For this sheet I ran HISS calculations in the unnamed plane-wave code on 10 point defects in crystals that contain oxygen. The table gives the resulting change in volume per atom, gap between filled and empty levels and distance to the site's neighbours.

| crystal | crystal structure | defect | change in volume (%) | gap between filled and empty levels (eV) | mean distance to neighbours (Å) |
|---|---|---|---|---|---|
| BaO | NiAs type | Rb-doped, cell of 36 atoms | 0.3 | 0.00 | 2.903 |
| Li2O | Pnma | 25% P | 26.6 | 0.00 | 2.590 |
| Y2O3 | Ia-3 | P-doped, cell of 40 atoms | 2.3 | 2.55 | 2.569 |
| SrWO4 | I4_1/a | Sc-doped, cell of 24 atoms | -9.9 | 1.91 | 2.299 |
| HfSiO4 | I4_1/amd | 25% V | -3.0 | 4.26 | 2.105 |
| Bi2SeO2 | I4/mmm | Sb-doped, cell of 45 atoms | 1.0 | 1.75 | 2.076 |
| MgAl2O4 | Cmcm | Co-doped, cell of 70 atoms | 0.5 | 4.21 | 1.974 |
| LaNbO4 | I4_1/a | Ta-doped, cell of 48 atoms | 0.0 | 6.76 | 1.857 |
| HfO2 | P4_2/nmc | 25% Co | -1.6 | 3.02 | 1.790 |
| Na3InP2O8 | C2/m | N-doped, cell of 42 atoms | 0.8 | 3.96 | 1.642 |

The distance to the site's neighbours and the gap between filled and empty levels tend to move in opposite directions: where the distance to the site's neighbours is larger, the gap between filled and empty levels is mostly smaller. Not every pair follows this. For HfSiO4 with 25% V the distance to the site's neighbours is 2.105 Å and for HfO2 with 25% Co it is 1.790 Å, so HfSiO4 with 25% V has the larger distance to the site's neighbours, yet the gap between filled and empty levels of HfSiO4 with 25% V, 4.26 eV, is larger than that of HfO2 with 25% Co, 3.02 eV. The same happens for P-doped Y2O3 and Sb-doped Bi2SeO2. Of the two, P-doped Y2O3 has the larger distance to the site's neighbours (2.569 Å, compared with 2.076 Å for Sb-doped Bi2SeO2), and still its gap between filled and empty levels, 2.55 eV, is larger than the 1.75 eV I get for Sb-doped Bi2SeO2. The distance to the site's neighbours is largest for Rb-doped BaO, with 2.903 Å, and smallest for N-doped Na3InP2O8, with 1.642 Å.